Calculated mean nearest-neighbour distance, band gap and formation energy of crystals of space group Cc

For 6 crystals of space group Cc we give the mean nearest-neighbour distance, band gap and formation energy. All values were computed with AM05 using SIESTA 5.4.2. Band gaps calculated with AM05 are usually smaller than measured ones.

| crystal | mean nearest-neighbour distance (Å) | band gap (eV) | formation energy (eV/atom) |
|---|---|---|---|
| Zn4SiS6 | 2.2563 | 1.708 | −0.661 |
| Cd4SiS6 | 2.3521 | 1.546 | −0.638 |
| Hg4SiS6 | 2.3588 | 0.571 | −0.399 |
| GaInTeS2 | 2.4166 | 1.628 | −0.524 |
| Sr2Hf2Pb2As | 2.8860 | 0.000 | −0.450 |
| Sr2Hf2Pb2Bi | 3.0375 | 0.000 | −0.277 |

Sr2Hf2Pb2Bi has the largest mean nearest-neighbour distance in the table (3.0375 Å) and Zn4SiS6 the smallest (2.2563 Å). There is a general tendency for the mean nearest-neighbour distance to increase with the formation energy. The tendency does not hold for Hg4SiS6 and GaInTeS2. Although Hg4SiS6 has the higher formation energy of the two (−0.399 eV/atom, −0.524 eV/atom), its mean nearest-neighbour distance of 2.3588 Å is smaller than the 2.4166 Å of GaInTeS2. The mean nearest-neighbour distance increases steadily down the group in Zn4SiS6 2.2563 Å, Cd4SiS6 2.3521 Å, Hg4SiS6 2.3588 Å.